# Crystals of three elements: elastic constant C11, Poisson's ratio and transverse speed of sound

The table lists 15 crystals of three elements with their elastic constant C11, Poisson's ratio and transverse speed of sound, calculated with SevenNet-l3i5 in SevenNet.

```
crystal   structure  C11 (GPa)  Poisson's ratio  transverse speed of sound (km/s)
HfW2C3        P-3m1      464.6            0.378                               2.4
Hf3CrN4       Pm-3m      434.6            0.325                               2.8
Co2RhRu        P3m1      341.9            0.355                               2.8
Sc2Zn3O6        R3m      223.1            0.341                               3.3
MnAlFe2     Heusler      217.3            0.344                               3.0
Al4CuRh        I422      139.0            0.415                               2.1
SrCa2F6       P-3m1      115.6            0.308                               3.1
Mg6Si2B       P-62m      103.7            0.311                               3.5
Sc6GaTe2      P-62m      101.2            0.350                               2.2
MnCdS2        P-3m1      100.9            0.423                               1.5
LiNbS3          R-3       69.4            0.313                               2.2
Mg14AgSb      P-6m2       54.5            0.395                               1.9
Na2HCl         R-3m       45.4            0.273                               2.6
Li2TiAl     Heusler       40.9            0.255                               2.9
Ba2CuSe3        P-6       32.5            0.459                               0.8
```

Mg6Si2B has the highest transverse speed of sound (3.5 km/s) and Ba2CuSe3 the lowest transverse speed of sound (0.8 km/s). Where the transverse speed of sound is higher, the Poisson's ratio is mostly lower. Sc2Zn3O6 and Na2HCl run against this. Sc2Zn3O6 has the higher transverse speed of sound (3.3 km/s against 2.6 km/s), but its Poisson's ratio, 0.341, is higher than the 0.273 of Na2HCl. Co2RhRu and LiNbS3 likewise depart from the tendency. The transverse speed of sound of Co2RhRu is higher (2.8 km/s against 2.2 km/s), but its Poisson's ratio, at 0.355, is higher than the 0.313 of LiNbS3.